## Band gap and lattice parameter a computed for a set of crystals with the antifluorite structure

The band gap and lattice parameter a given here for 10 crystals with the antifluorite structure are results of PBE+D4 calculations run in CP2K.

| crystal | band gap (eV) | a (Å) |
|---|---|---|
| Cu2Se | 0.000 | 5.7564 |
| K2Te | 2.129 | 8.1940 |
| Li2Se | 2.937 | 5.9397 |
| Li2Te | 2.420 | 6.4281 |
| Cu2Te | 0.000 | 6.1181 |
| Li2S | 3.367 | 5.6374 |
| Cu2O | 0.000 | 5.1377 |
| Ga2Au | 0.000 | 6.1004 |
| Cu2S | 0.000 | 5.5023 |
| Li2O | 5.031 | 4.5952 |

The values of lattice parameter a span from 8.1940 Å for K2Te down to 4.5952 Å for Li2O. The band gap and the lattice parameter a appear unrelated across these crystals.

Replacing one element by the next in its group increases the lattice parameter a each time: Cu2O 5.1377 Å, Cu2S 5.5023 Å, Cu2Se 5.7564 Å, Cu2Te 6.1181 Å. Crystals that contain tellurium, 3 in number, have a mean lattice parameter a of 6.9134 Å, while the rest average 5.5242 Å. With PBE+D4, calculated band gaps are usually too small compared with measurement.